## Calculated electron affinity, effective electron mass, effective hole mass and band gap for sheets that contain hydrogen

This update covers 6 sheets that contain hydrogen, with the electron affinity, effective electron mass, effective hole mass and band gap of each calculated with rev-vdW-DF2 in VASP.

| crystal | form | electron affinity (eV) | electron mass (mₑ) | hole mass (mₑ) | band gap (eV) |
|---|---|---|---|---|---|
| MgH2O2 | 3 layers | 1.510 | 0.844 | 1.0 | 3.08 |
| ScHO2 | 2 layers | 1.542 | 0.921 | 0.8 | 3.93 |
| NiH2O2 | 3 layers | 1.736 | 0.805 | 1.1 | 0.86 |
| Si3H | single layer | 3.925 | 0.219 | 0.2 | 0.90 |
| GeH | single layer | 4.019 | 0.052 | 0.1 | 1.04 |
| As3H5O10 | single layer | 4.650 | 0.708 | 4.0 | 3.30 |

None of the other crystals reaches the electron affinity of As3H5O10, which is 4.650 eV, and none goes below that of MgH2O2, which is 1.510 eV. As a rough rule here, the larger the electron affinity, the smaller the effective electron mass. Compare ScHO2 with MgH2O2. The electron affinity is larger for ScHO2 (1.542 eV against 1.510 eV), but the effective electron mass of ScHO2 is larger (0.921 mₑ against 0.844 mₑ).